## Shear modulus, longitudinal speed of sound, elastic constant C33 and maximum zone-centre phonon frequency without LO shift of crystals of space group P4/mmm that contain oxygen

For each of 11 crystals of space group P4/mmm that contain oxygen, the table shows the shear modulus, longitudinal speed of sound, elastic constant C33 and maximum zone-centre phonon frequency without LO shift. These are calculated values (SevenNet-0, SevenNet).

\begin{tabular}{lrrrr}
\hline
crystal & shear modulus (GPa) & longitudinal speed of sound (km/s) & C33 (GPa) & max. phonon at Γ, no LO shift (cm⁻¹) \\
\hline
Sr2TaFeO6 & 83 & 6.32 & 219 & 712.23 \\
LaLuGa2O6 & 47 & 5.57 & 305 & 754.14 \\
SrCaNb2O6 & 62 & 7.20 & 336 & 659.66 \\
K2NbBiO6 & 79 & 6.25 & 250 & 615.66 \\
Ba2Nb3PbO9 & 65 & 5.96 & 288 & 499.61 \\
HfSnSO2 & 59 & 5.44 & 191 & 465.98 \\
BaNaTi2O6 & 74 & 7.37 & 263 & 690.03 \\
Ba2Ca2Zn3HgO8 & 35 & 4.58 & 120 & 610.37 \\
TiCdSO2 & 74 & 6.96 & 192 & 427.81 \\
SrRu2PbO6 & 39 & 5.18 & 187 & 485.63 \\
NaLaHf2O6 & 79 & 6.13 & 336 & 763.56 \\
\hline
\end{tabular}

As a rule, a higher elastic constant C33 comes with a higher maximum zone-centre phonon frequency without LO shift here, with some exceptions. The tendency does not hold for Ba2Nb3PbO9 and Sr2TaFeO6. With 288 GPa, Ba2Nb3PbO9 has a higher elastic constant C33 than Sr2TaFeO6 (219 GPa), while its maximum zone-centre phonon frequency without LO shift, 499.61 cm⁻¹, is lower than that of Sr2TaFeO6 (712.23 cm⁻¹).